## Point defects in crystals that contain titanium: change in volume per atom and distance to the site's neighbours

The table lists change in volume per atom and distance to the site's neighbours for 11 point defects in crystals that contain titanium. All values were calculated with PBE+D3(BJ) in VASP.

```
crystal      crystal structure                                              defect  change in volume (%)  mean distance to neighbours (Å)
TiSnTe2S2                 P3m1                          As-doped, cell of 24 atoms                  1.34                            2.644
TiMoSe2S2                 P3m1                           I-doped, cell of 36 atoms                  1.15                            2.769
ZrTiS4                   P-3m1                          Br-doped, cell of 24 atoms                  1.02                            2.746
Hf2TiSe6                  C2/m                                            16.7% In                  0.47                            2.741
TiSn2SeS5                 P3m1                          As-doped, cell of 36 atoms                  0.23                            2.708
TiSn2Se5S                 P3m1                          Cl-doped, cell of 36 atoms                  0.19                            2.753
Ti2Sn3Se5S5               P3m1                                            16.7% Sb                 -0.05                            2.733
TiS3                    P2_1/m  4.17% Cl, +0.75% biaxial strain in the (001) plane                 -0.20                            2.513
TiSnSeS3                  P3m1                                            16.7% As                 -0.74                            2.607
TiSnS4                    P3m1                          In-doped, cell of 24 atoms                 -1.27                            2.580
TiBrN                     Pmmn                                               25% S                 -2.42                            2.443
```

Change in volume per atom and distance to the site's neighbours tend to rise together. Where the change in volume per atom is larger, the distance to the site's neighbours is mostly larger. An example that breaks the trend is As-doped TiSnTe2S2, whose change in volume per atom of 1.34 % is larger than the 0.19 % of Cl-doped TiSn2Se5S, but whose distance to the site's neighbours of 2.644 Å is smaller than the 2.753 Å of Cl-doped TiSn2Se5S. The mean distance to the site's neighbours is 2.719 Å over the 6 crystals that contain selenium. Over the others it is 2.585 Å.